## Table of defect formation energy and outward shift of the neighbours for point defects in crystals that contain bismuth

This table holds calculated values, not measured ones: the defect formation energy and outward shift of the neighbours of 12 point defects in crystals that contain bismuth, obtained with MACE-MPA-0+D3(BJ) in MACE 0.3.16.

```json
[
  {"crystal": "Sc2BiClO4", "crystal structure": "P4/mmm", "defect": "Bi vacancy, cell of 31 atoms", "defect formation energy (eV)": 4.78, "mean outward shift of neighbours (Å)": 0.22},
  {"crystal": "Ba2BiSbCl2O4", "crystal structure": "Amm2", "defect": "Cl vacancy (4-fold site), cell of 29 atoms", "defect formation energy (eV)": 3.13, "mean outward shift of neighbours (Å)": 0.06},
  {"crystal": "BiSI", "crystal structure": "Pnma", "defect": "Bi-on-S antisite, cell of 24 atoms", "defect formation energy (eV)": 1.65, "mean outward shift of neighbours (Å)": 0.14},
  {"crystal": "Bi4Te3Se3", "crystal structure": "Pm", "defect": "Se vacancy (site 6 of 6), cell of 39 atoms", "defect formation energy (eV)": 1.46, "mean outward shift of neighbours (Å)": 0.12},
  {"crystal": "BiSbTe2S", "crystal structure": "Cm", "defect": "Sb vacancy (3-fold site), cell of 29 atoms", "defect formation energy (eV)": 1.28, "mean outward shift of neighbours (Å)": 0.38},
  {"crystal": "BiI", "crystal structure": "C2/m", "defect": "I-on-Bi antisite (3-fold site), cell of 24 atoms", "defect formation energy (eV)": 0.88, "mean outward shift of neighbours (Å)": 0.27},
  {"crystal": "Mg6BiSbAs2", "crystal structure": "C2", "defect": "Sb-on-As antisite (site 1 of 2), cell of 30 atoms", "defect formation energy (eV)": 0.74, "mean outward shift of neighbours (Å)": 0.11},
  {"crystal": "Bi4Se3", "crystal structure": "R-3m", "defect": "Bi vacancy (next to 3 Bi and 3 Se), cell of 27 atoms", "defect formation energy (eV)": 0.73, "mean outward shift of neighbours (Å)": -0.22},
  {"crystal": "Bi3SbTe6", "crystal structure": "R3m", "defect": "Bi-on-Te antisite (site 4 of 6), cell of 30 atoms", "defect formation energy (eV)": 0.54, "mean outward shift of neighbours (Å)": -0.07},
  {"crystal": "BiSbTe3", "crystal structure": "R-3m", "defect": "Bi-on-Sb antisite, cell of 30 atoms", "defect formation energy (eV)": -0.25, "mean outward shift of neighbours (Å)": 0.05},
  {"crystal": "In2BiSb", "crystal structure": "R3m", "defect": "Sb-on-Bi antisite, +0.8% biaxial strain in the (0001) plane, cell of 28 atoms", "defect formation energy (eV)": -0.30, "mean outward shift of neighbours (Å)": -0.06},
  {"crystal": "BiCl", "crystal structure": "C2/m", "defect": "Bi vacancy (3-fold site), cell of 23 atoms", "defect formation energy (eV)": -0.44, "mean outward shift of neighbours (Å)": -0.34}
]
```

The outward shift of the neighbours ranges from -0.34 Å for the Bi vacancy in BiCl to 0.38 Å for the Sb vacancy in BiSbTe2S. A higher defect formation energy usually goes with a larger outward shift of the neighbours here. Compare the Cl vacancy in Ba2BiSbCl2O4 with the I-on-Bi antisite in BiI. Although the Cl vacancy in Ba2BiSbCl2O4 has the higher defect formation energy, 3.13 eV against 0.88 eV, its outward shift of the neighbours of 0.06 Å is smaller than that of the I-on-Bi antisite in BiI, 0.27 Å. I find almost the same defect formation energy for the Sb-on-As antisite in Mg6BiSbAs2 and the Bi vacancy in Bi4Se3, 0.74 eV against 0.73 eV, while the outward shift of the neighbours differs clearly: 0.11 Å against -0.22 Å.

The defect energies assume that atoms are exchanged with the pure elements, and the defects carry no charge.